This table collects 11 arsenic-doped crystals together with their density of states near the Fermi level, change in volume per atom and distance to the site's neighbours. The values come from calculations with r2SCAN+rVV10, run in the unnamed code.

| crystal | crystal structure | defect | DOS within 0.4 eV of the Fermi level (states/eV per atom) | change in volume (%) | mean distance to neighbours (Å) |
|---|---|---|---|---|---|
| Co | hcp | As-doped, cell of 36 atoms | 0.81 | 1.15 | 2.51 |
| FeGe2 | I4/mcm | As-doped, cell of 24 atoms | 0.41 | 0.96 | 2.91 |
| Ta2Si | I4/mcm | As-doped, cell of 24 atoms | 0.55 | 0.46 | 2.64 |
| W2N3 | P6_3/mmc | As-doped, cell of 40 atoms | 0.30 | 0.21 | 2.25 |
| Cr3Si | Pm-3n | As-doped, cell of 32 atoms | 0.66 | 0.48 | 2.52 |
| CoSi2 | fluorite | As-doped, cell of 24 atoms | 0.21 | 4.18 | 2.55 |
| MnSi2 | I4/mcm | As-doped, cell of 24 atoms | 0.56 | 0.93 | 2.45 |
| Sc2BiP | P6_3/mmc | As-doped, cell of 32 atoms | 0.38 | -1.35 | 2.82 |
| Ti2Te2C | I4/mmm | As-doped, cell of 25 atoms | 0.56 | -1.04 | 2.58 |
| Ge3Sn5 | P-43m | As-doped, cell of 32 atoms | 0.12 | 0.86 | 2.72 |
| Ge | diamond | As-doped, cell of 54 atoms | 0.07 | 0.75 | 2.50 |

Of all the crystals in the table, As-doped FeGe2 has the largest distance to the site's neighbours, 2.91 Å, and As-doped W2N3 has the smallest, 2.25 Å. If you compare the distance to the site's neighbours with the density of states near the Fermi level, no clear pattern shows up in this table. The distance to the site's neighbours is almost equal for As-doped Co (2.51 Å) and As-doped Ge (2.50 Å). Their density of states near the Fermi level, however, differs clearly, with 0.81 states/eV per atom for As-doped Co and 0.07 states/eV per atom for As-doped Ge. On average, the distance to the site's neighbours is 2.71 Å for the 3 crystals that contain germanium and 2.54 Å for the remaining ones.